**Crystals that contain antimony, calculated elastic constant C11, mean nearest-neighbour distance, Young's modulus and elastic constant C12**

Calculations with MACE-MPA-0 in MACE gave the elastic constant C11, mean nearest-neighbour distance, Young's modulus and elastic constant C12 of 9 crystals that contain antimony, which are listed here.

| crystal | structure | C11 (GPa) | mean nearest-neighbour distance (Å) | Young's modulus (GPa) | C12 (GPa) |
|---|---|---|---|---|---|
| Ir2Sb | antifluorite | 238.62 | 2.614 | 150.21 | 151.97 |
| Li2BiSbO6 | P4/m | 180.28 | 2.092 | 150.18 | 125.81 |
| Ba2NbSbO6 | P4/mmm | 215.67 | 2.254 | 141.21 | 61.22 |
| PbSbAsO6 | P312 | 224.52 | 1.976 | 122.21 | 99.41 |
| AlIn3SbN3 | R3m | 139.37 | 2.121 | 89.61 | 80.70 |
| AlGa5SbAs5 | P3m1 | 102.56 | 2.498 | 77.00 | 46.17 |
| In4SbP3 | P-43m | 78.39 | 2.637 | 61.57 | 48.83 |
| EuCd2SbAs | P-3m1 | 77.56 | 2.898 | 44.60 | 37.55 |
| Cs2AgSbI6 | P4/mmm | 39.80 | 3.233 | 18.80 | 9.62 |

Across the table, the elastic constant C12 generally falls as the mean nearest-neighbour distance rises. Ir2Sb and AlIn3SbN3 run against this tendency: Ir2Sb has the larger mean nearest-neighbour distance (2.614 Å against 2.121 Å), yet its elastic constant C12 is higher (151.97 GPa against 80.70 GPa). Although Ir2Sb and In4SbP3 differ little in mean nearest-neighbour distance, with 2.614 Å and 2.637 Å, the elastic constant C12 is 151.97 GPa for Ir2Sb and 48.83 GPa for In4SbP3. Of the crystals listed, Cs2AgSbI6 has the largest mean nearest-neighbour distance (3.233 Å) and PbSbAsO6 the smallest mean nearest-neighbour distance (1.976 Å).